This table contains calculated values of defect formation energy and gap between filled and empty levels for 8 point defects in crystals that contain hafnium. The calculations used r2SCAN and were carried out in GPAW 26.7.0.

```
crystal     crystal structure                                            defect  defect formation energy (eV)  gap between filled and empty levels (eV)
Zr2HfTiO8               I-42m         O vacancy (3-fold site), cell of 23 atoms                         6.146                                     0.685
Zr3HfO8                 I-42m                  H interstitial, cell of 25 atoms                         2.998                                     0.000
HfSiC2                    R3m                      Hf vacancy, cell of 27 atoms                         7.485                                     0.000
HfWO5                      C2         O vacancy (next to 2 W), cell of 27 atoms                         5.684                                     0.440
HfPdSn           half-Heusler                      Pd vacancy, cell of 23 atoms                         2.975                                     0.082
Hf3N4                   I-43d                 Cu interstitial, cell of 29 atoms                         2.682                                     0.000
ZrHf3O8                  Pmm2                 Zr interstitial, cell of 25 atoms                         4.013                                     1.256
Hf2Sn2SeS7                 Cm  Se-on-S antisite (site 1 of 5), cell of 24 atoms                         0.380                                     0.470
```

Averaged over the 4 crystals that contain oxygen, the gap between filled and empty levels is 0.595 eV. Averaged over the rest, it is 0.138 eV. From these data, no systematic connection between gap between filled and empty levels and defect formation energy can be stated.

Defect energies are for neutral defects and for atoms exchanged with the pure elements.